Crystals of three elements: elastic constant C11 and shear modulus

The elastic constant C11 and shear modulus of 8 crystals of three elements were calculated with MACE at the MACE-MPA-0 level and are collected in the table. Note on the columns: the mean atomic mass is taken from the formula, not calculated.

| crystal | structure | C11 (GPa) | shear modulus (GPa) | mean atomic mass (u) |
|---|---|---|---|---|
| CdSnSb2 | I-42d | 50 | 11.58 | 118.7 |
| Al4NiRu | R-3m | 165 | 41.30 | 44.6 |
| Fe6Pd5Pt | P4/mmm | 307 | 75.54 | 88.5 |
| Cr3FeO6 | R3 | 239 | 78.85 | 30.8 |
| ZnSiN2 | P3m1 | 289 | 87.14 | 30.4 |
| Co3Ni3Cu2 | P4mm | 247 | 87.40 | 60.0 |
| TaNbMo6 | P4/mmm | 413 | 101.88 | 106.2 |
| Al2RhRu | Heusler | 413 | 138.69 | 64.5 |

The shear modulus generally follows the elastic constant C11: where one is higher, the other is usually higher. Compare Fe6Pd5Pt and Co3Ni3Cu2: 307 GPa against 247 GPa for the elastic constant C11, but 75.54 GPa against 87.40 GPa for the shear modulus, so the shear modulus of Fe6Pd5Pt is lower despite its higher elastic constant C11. The highest shear modulus belongs to Al2RhRu (138.69 GPa), the lowest shear modulus to CdSnSb2 (11.58 GPa).